# Elastic constant C12 and Poisson's ratio across crystals of space group P3m1

For 11 crystals of space group P3m1 I calculated the elastic constant C12 and Poisson's ratio with PET-MAD-S 1.6, using UPET. The results are in the table below.

| crystal | C12 (GPa) | Poisson's ratio |
|---|---|---|
| Nb4CS3 | 110 | 0.286 |
| In3AsPN | 52 | 0.319 |
| Al3B3Sb5P | 34 | 0.242 |
| GaAlAs2 | 45 | 0.252 |
| AlGaBN3 | 194 | 0.308 |
| VW2CN2 | 181 | 0.251 |
| Zr3Mo3C2N4 | 134 | 0.258 |
| Ga2InBi3 | 24 | 0.263 |
| Hf2VCN2 | 143 | 0.226 |
| AlIn2Sb2P | 34 | 0.303 |
| SnPb2TeS2 | 31 | 0.292 |

- I looked for a link between elastic constant C12 and Poisson's ratio here and did not find a clear one.
- Of the entries, 3 contain indium. Their mean Poisson's ratio is 0.295, while the other crystals come to 0.264.
- Of all entries, In3AsPN has the highest Poisson's ratio, at 0.319, and Hf2VCN2 has the lowest, at 0.226.

Not every crystal here is known to be makeable. Calculations like these don't answer that question, and some of the crystals exist only on paper.